Comparing minimum direct gap, formation energy and density across crystals of two elements

All values in the table are calculated results: the minimum direct gap, formation energy and density of 16 crystals of two elements, obtained with SCAN in VASP.

```
crystal    structure  minimum direct gap (eV)  formation energy (eV/atom)  density (g/cm³)
Sn3N4         P6_3/m                     0.43                        0.21             5.88
SiGe           P-3m1                     0.96                        0.03             3.92
SiGe     zinc blende                     2.09                        0.03             3.92
Si5Ge7            Pm                     0.71                        0.02             4.16
SiGe7           P3m1                     0.24                        0.02             4.95
WSi2          P6_422                     0.94                       −0.20            10.07
SiC      zinc blende                     5.07                       −0.34             3.23
SnSe2          Fd-3m                     0.73                       −0.35             5.67
FeSe2           Pnnm                     1.64                       −0.38             7.22
Cs2O            Pnma                     2.31                       −1.11             5.13
TlCl            Cmcm                     2.82                       −1.12             6.56
MgSe     zinc blende                     3.34                       −1.44             3.30
AlN         wurtzite                     4.95                       −1.71             3.29
SiO2             R32                     6.33                       −3.05             2.09
MgO        rock salt                     5.75                       −3.08             3.65
TiO2        P4_2/nmc                     2.87                       −3.27             4.53
```

- Crystals with a higher formation energy mostly have a smaller minimum direct gap.
- This does not hold for SiGe (zinc blende) and SnSe2, though: the formation energy of SiGe (zinc blende) is higher (0.03 eV/atom compared with −0.35 eV/atom), yet its minimum direct gap is larger than that of SnSe2 (2.09 eV compared with 0.73 eV).
- Likewise, for SiC and TlCl the formation energy is higher for SiC (−0.34 eV/atom against −1.12 eV/atom), but the minimum direct gap does not go along with it: 5.07 eV for SiC is larger than 2.82 eV for TlCl.
- The 4 crystals that contain oxygen have a mean formation energy of −2.63 eV/atom, compared with −0.44 eV/atom for the others.